For 18 crystals of two elements, the density and c/a ratio were calculated with PBEsol in the unnamed plane-wave code and are given in the table. No calculation lies behind the mean atomic mass. The formula fixes it.

```
crystal               density (g/cm³)  mean atomic mass (u)    c/a
MoSi2 (P6_222)                   6.37                 50.71  1.436
TiAl2 (I4_1/amd)                 3.62                 33.94  6.128
Mn3Sn (P6_3/mmc)                 8.89                 70.88  0.791
ZnO (P4_2/mnm)                   5.48                 40.69  0.587
NiBi (NiAs type)                11.78                133.84  1.258
MoTe2 (2H-MoS2 type)             8.57                117.05  3.882
Fe8N (I4/mmm)                    8.03                 51.20  1.103
HgS (P3_221)                     8.30                116.33  2.273
MoSi2 (I4/mmm)                   6.35                 50.71  2.451
WSi2 (P6_222)                    9.99                 80.00  1.443
CdI2 (CdI2 type)                 6.22                122.07  1.577
NbSi2 (P6_222)                   5.74                 49.69  1.379
LaSi2 (I4_1/amd)                 5.15                 65.03  3.264
BeS (P6_422)                     2.60                 20.54  2.262
CrAs (NiAs type)                 6.89                 63.46  1.541
BAs (P4_2/mnm)                   4.97                 42.87  0.576
PtS2 (CdI2 type)                 8.95                 86.40  1.232
Ga2Cu (P4/mmm)                   7.47                 67.66  2.049
```

C/a ratio ranges from 0.576 for BAs to 6.128 for TiAl2. Here density and c/a ratio vary without a clear connection.